### Calculated net spin moments per atom of crystals of space group P6_3/mmc

Calculations with LDA (VWN) in FLEUR MaX-R8.1 yielded the net spin moments per atom of 8 crystals of space group P6_3/mmc, which are listed below. Structural relaxation had been carried out beforehand using PBE. Unlike the other columns, the mean atomic mass is determined by the formula alone and is not a result of the calculations.

```
crystal  mean atomic mass (u)  net moment per atom (μB)
GdCuPb                    143                      2.35
Mn3Ge                      59                      1.08
HfFe2                      97                      0.91
FeNiGe                     62                      0.72
RbVBr3                     75                      0.60
BaMnO3                     48                      0.59
RbVCl3                     49                      0.48
TiMn2                      53                      0.00
```

In general, a larger net spin moment per atom is accompanied by a higher mean atomic mass. An exception is Mn3Ge: its net spin moment per atom (1.08 μB) is larger than that of RbVBr3 (0.60 μB), yet its mean atomic mass (59 u) is lower than that of RbVBr3 (75 u). Among the crystals considered, GdCuPb has the largest net spin moment per atom (2.35 μB) and TiMn2 the smallest (0.00 μB).